Notes on maximum atomic spin moments of crystals of three elements

The table below lists the maximum atomic spin moments of 10 crystals of three elements, which I calculated with LDA in the unnamed plane-wave code. The geometries come from an earlier relaxation with PBE. The mean atomic mass column comes straight from the formula, not from the calculations.

```
crystal   structure  mean atomic mass (u)  max. spin moment of an atom (μB)
Ti3VO8         P2/m                 26.88                               0.7
Sr4V3O10     I4/mmm                 39.02                               0.3
CoSb2O4    P4_2/mbc                 52.35                               2.5
Mn5Pt2Re     P4/mmm                106.38                               2.8
MnFe2Pt        Pmm2                 90.43                               3.2
NiSb2O4    P4_2/mbc                 52.32                               1.5
FeSb2O4    P4_2/mbc                 51.91                               3.4
Co2PdPt        Pmmm                104.84                               1.9
VSi3C4         P3m1                 22.91                               0.2
Ti3TaO8        P2/m                 37.71                               0.1
```

I get the largest maximum atomic spin moment for FeSb2O4, at 3.4 μB, and the smallest maximum atomic spin moment for Ti3TaO8, at 0.1 μB. On the whole, the mean atomic mass is higher where the maximum atomic spin moment is larger. I note FeSb2O4 against Co2PdPt as an exception: the maximum atomic spin moment is 3.4 μB vs. 1.9 μB, so the maximum atomic spin moment of FeSb2O4 is larger, while its mean atomic mass, 51.91 u, is lower than the 104.84 u I get for Co2PdPt. I split the table: the 3 crystals that contain vanadium average 0.4 μB in maximum atomic spin moment, the remaining ones 2.2 μB.